**Surface energy and density of states near the Fermi level of films with (001) faces**

Below are calculated values of the surface energy and density of states near the Fermi level for 8 films with (001) faces. The method throughout was PBE, run in Quantum ESPRESSO 7.5.

\begin{tabular}{lrrrr}
\hline
crystal & crystal structure & film & surface energy (J/m²) & DOS within 0.2 eV of the Fermi level (states/eV per atom) \\
\hline
MoSiGe(001) & Cmcm & 11.6 Å & 1.872 & 0.57 \\
ZrHfN2(001) & I4\_1/amd & 6.8 Å & 1.415 & 0.38 \\
Pt2Mo(001) & Immm & 8.4 Å & 2.255 & 0.94 \\
Au(001) & fcc & 14.6 Å & 0.901 & 0.27 \\
Co2MoB4(001) & Immm & 12.4 Å & 2.339 & 0.41 \\
Rh(001) & fcc & 9.6 Å & 2.413 & 1.60 \\
IrMo(001) & Pmma & 9.7 Å & 2.477 & 0.94 \\
Tc(001) & fcc & 15.5 Å & 2.976 & 1.16 \\
\hline
\end{tabular}

The highest density of states near the Fermi level in the table belongs to Rh(001) (1.60 states/eV per atom), and the lowest to Au(001) (0.27 states/eV per atom). Taken across the table, the crystals with the higher density of states near the Fermi level mostly show the higher surface energy too. MoSiGe(001) goes against this: its density of states near the Fermi level is higher than that of Co2MoB4(001) (0.57 states/eV per atom against 0.41 states/eV per atom), yet its surface energy is lower (1.872 J/m² against 2.339 J/m²).